Calculated change in volume per atom, maximum gap near the Fermi level and maximum atomic spin moment of fluorine-doped crystals that contain oxygen

For 10 fluorine-doped crystals that contain oxygen, the table lists change in volume per atom, maximum gap near the Fermi level and maximum atomic spin moment as calculated at the r2SCAN level in the unnamed code.

| crystal | crystal structure | defect | change in volume (%) | max. gap near the Fermi level (eV) | max. spin moment of an atom (μB) |
|---|---|---|---|---|---|
| VS2O8 | R3 | F-doped, cell of 33 atoms | 2.171 | 0.9 | 1.445 |
| Mg2SiO4 | P-3m1 | F-doped, cell of 42 atoms | 1.865 | 3.1 | 0.122 |
| ZnCr2O4 | I4_1/amd | F-doped, cell of 28 atoms | 1.677 | 1.6 | 2.685 |
| YScSiO5 | C2 | F-doped, cell of 32 atoms | 1.560 | 4.7 | 0.271 |
| Li2GeO3 | Cmc2_1 | F-doped, cell of 36 atoms | 1.389 | 2.1 | 0.137 |
| BaBe3O4 | P-62c | F-doped, cell of 64 atoms | 0.477 | 3.8 | 0.030 |
| Ta2VO6 | P4_2/mnm | F-doped, cell of 36 atoms | 0.427 | 0.3 | 2.236 |
| Ba2LaRuO6 | P-1 | F-doped, cell of 40 atoms | 0.368 | 0.8 | 1.726 |
| CaCO3 | R-3c | F-doped, cell of 40 atoms | 0.323 | 4.5 | 0.274 |
| La4Zr3HfO14 | R-3m | F-doped, cell of 44 atoms | -0.104 | 3.0 | 0.086 |

At the top end of change in volume per atom is F-doped VS2O8 with 2.171 %. At the bottom end is F-doped La4Zr3HfO14 with -0.104 %. For these crystals, maximum atomic spin moment and change in volume per atom appear unrelated. F-doped YScSiO5 and F-doped CaCO3 have nearly the same maximum atomic spin moment (0.271 μB and 0.274 μB) but clearly different change in volume per atom (1.560 % and 0.323 %).